Here we collect the formation energy, volume per atom and lattice parameter b of 14 crystals of space group Ama2 that contain tellurium. The values come from calculations with PBEsol, run in VASP 6.6.1.

```
crystal,formation energy (eV/atom),volume per atom (Å³),b (Å)
Zn2AlCuTe4,-0.3336,27.47,8.526
CaCu2GeTe4,-0.3002,26.44,8.237
AlCuTe2,-0.2579,26.96,8.475
Al2CuAgTe4,-0.2319,28.63,8.633
GaInHgTe4,-0.2295,32.98,8.631
ZnCdSiTe4,-0.2063,31.37,8.871
ZnCuAgSnTe4,-0.1421,29.53,8.747
CdCu2GeTe4,-0.1134,28.05,8.622
ZnAg2SnTe4,-0.1097,31.34,8.923
CdCu2SiTe4,-0.1079,27.41,8.554
Cu2HgSnTe4,-0.1040,29.48,8.753
ZnCu2GeTe4,-0.0985,26.64,8.463
Cu2HgSiTe4,-0.0565,27.46,8.557
Cu2HgGeTe4,-0.0404,28.24,8.632
```

The lattice parameter b ranges from 8.237 Å for CaCu2GeTe4 to 8.923 Å for ZnAg2SnTe4. The lattice parameter b and the volume per atom tend to rise together. A larger lattice parameter b usually goes with a larger volume per atom. Cu2HgSnTe4 and GaInHgTe4 break the pattern. The lattice parameter b is 8.753 Å for Cu2HgSnTe4 and 8.631 Å for GaInHgTe4. The volume per atom is 29.48 Å³ for Cu2HgSnTe4 and 32.98 Å³ for GaInHgTe4, so that of Cu2HgSnTe4 is smaller. The mean lattice parameter b is 8.564 Å for the 11 crystals that contain copper. It is 8.808 Å for the remaining ones.

The calculations say nothing about whether these crystals can be made. Some of them exist only on paper.